## Substitution energy, density of states near the Fermi level, distance to the site's neighbours and change in volume per atom of iodine-doped crystals that contain tellurium

This table covers 6 iodine-doped crystals that contain tellurium. For each, the substitution energy, density of states near the Fermi level, distance to the site's neighbours and change in volume per atom were computed with PBEsol. The unnamed code was used.

\begin{tabular}{lrrrrrr}
\hline
crystal & crystal structure & defect & substitution energy (eV) & DOS within 0.4 eV of the Fermi level (states/eV per atom) & mean distance to neighbours (Å) & change in volume (\%) \\
\hline
ZrTe & WC type & I-doped, cell of 36 atoms & 1.1 & 0.35 & 2.9140 & 0.094 \\
Hf5Te4 & I4/m & I-doped, cell of 27 atoms & 0.8 & 0.53 & 2.9516 & -0.068 \\
PdTe & NiAs type & I-doped, cell of 32 atoms & 0.4 & 0.51 & 2.8678 & 0.596 \\
Pt3Te4 & R-3m & I-doped, cell of 28 atoms & 0.4 & 0.34 & 2.7556 & 0.471 \\
MnTe & Cmcm & I-doped, cell of 32 atoms & 0.3 & 0.61 & 2.9262 & 1.925 \\
Sb3Te2 & R-3m & I-doped, cell of 65 atoms & -0.6 & 0.49 & 3.3258 & 0.733 \\
\hline
\end{tabular}

The substitution energy ranges from -0.6 eV for I-doped Sb3Te2 to 1.1 eV for I-doped ZrTe. In most cases, a larger change in volume per atom goes with a lower substitution energy. Exceptions may occur. I-doped ZrTe is an exception. Its change in volume per atom is larger than that of I-doped Hf5Te4 (0.094 % against -0.068 %). Yet its substitution energy, 1.1 eV, is higher than that of I-doped Hf5Te4, 0.8 eV. Neutral defects are considered. The energies are for atoms exchanged with the pure elements.